## Table of calculated volumes per atom: crystals of two elements

The table lists the volumes per atom of 9 crystals of two elements, calculated with vdW-DF-cx in VASP. We take the mean atomic mass from the formula, not from the calculations.

```
crystal  structure  volume per atom (Å³)  mean atomic mass (u)
BN            Fmm2                   8.9                  12.4
ScF3     ReO3 type                  16.5                  25.5
AlP      CsCl type                  15.0                  29.0
TiO         P4/mmm                  15.9                  31.9
ZrS      rock salt                  17.4                  61.6
Mg3Sb2       P-3m1                  26.1                  63.3
TiSe     NiAs type                  16.7                  63.4
BaS      rock salt                  32.4                  84.7
YSb      rock salt                  28.9                 105.3
```

The table shows a tendency for the volume per atom to increase along with the mean atomic mass. The tendency does not hold between AlP and ScF3: the mean atomic mass is 29.0 u for AlP and 25.5 u for ScF3, but the volume per atom is 15.0 Å³ for AlP and 16.5 Å³ for ScF3, so AlP has the smaller volume per atom. BaS has the largest volume per atom in the table, at 32.4 Å³, and BN the smallest, at 8.9 Å³. Mg3Sb2 and TiSe have nearly the same mean atomic mass (63.3 u and 63.4 u) but clearly different values of the volume per atom (26.1 Å³ and 16.7 Å³).